**Films with (11-20) faces compared by band gap and ionisation energy**

We calculated the band gap and ionisation energy of 12 films with (11-20) faces with HSE06. The calculations used VASP. The table gives the results. Structural relaxation was done separately, with r2SCAN.

<table>
<tr><th>crystal</th><th>crystal structure</th><th>film</th><th>band gap (eV)</th><th>ionisation energy (eV)</th></tr>
<tr><td>Al3GaO6(11-20)</td><td>R-3</td><td>9.8 Å</td><td>5.217</td><td>8.959</td></tr>
<tr><td>GaAlAs2(11-20)</td><td>R3m</td><td>4.0 Å</td><td>2.480</td><td>5.899</td></tr>
<tr><td>MgZnCd3Te5(11-20)</td><td>R3m</td><td>6.8 Å</td><td>2.461</td><td>5.851</td></tr>
<tr><td>Al2PN(11-20)</td><td>R3m</td><td>6.9 Å</td><td>2.241</td><td>5.749</td></tr>
<tr><td>Al4SbAsP2(11-20)</td><td>R3m</td><td>6.1 Å</td><td>0.735</td><td>5.564</td></tr>
<tr><td>Al2SbAs(11-20)</td><td>P3m1</td><td>8.4 Å</td><td>1.998</td><td>5.561</td></tr>
<tr><td>GaInAs2(11-20)</td><td>P3m1</td><td>8.3 Å</td><td>1.887</td><td>5.497</td></tr>
<tr><td>GaHgSbTe(11-20)</td><td>R3m</td><td>6.6 Å</td><td>0.906</td><td>5.259</td></tr>
<tr><td>Ga4BSb2As3(11-20)</td><td>R3m</td><td>6.0 Å</td><td>0.546</td><td>5.238</td></tr>
<tr><td>ZnMoN2(11-20)</td><td>P6_3/mmc</td><td>5.8 Å</td><td>0.801</td><td>4.243</td></tr>
<tr><td>SrGaSiH(11-20)</td><td>P3m1</td><td>8.3 Å</td><td>1.028</td><td>4.221</td></tr>
<tr><td>Sc3AlN4(11-20)</td><td>R-3m</td><td>7.7 Å</td><td>1.276</td><td>3.861</td></tr>
</table>

For band gap, Al3GaO6(11-20) stands at the top with 5.217 eV. Ga4BSb2As3(11-20) stands at the bottom with 0.546 eV. The band gap largely follows the ionisation energy. Crystals with a higher ionisation energy mostly show a larger band gap. Al4SbAsP2(11-20) and Sc3AlN4(11-20) go against this trend. The ionisation energy of Al4SbAsP2(11-20) is higher (5.564 eV against 3.861 eV). Yet its band gap is smaller: 0.735 eV against 1.276 eV. For the 4 crystals that contain antimony, the band gap averages 1.046 eV. The remaining crystals average 2.174 eV.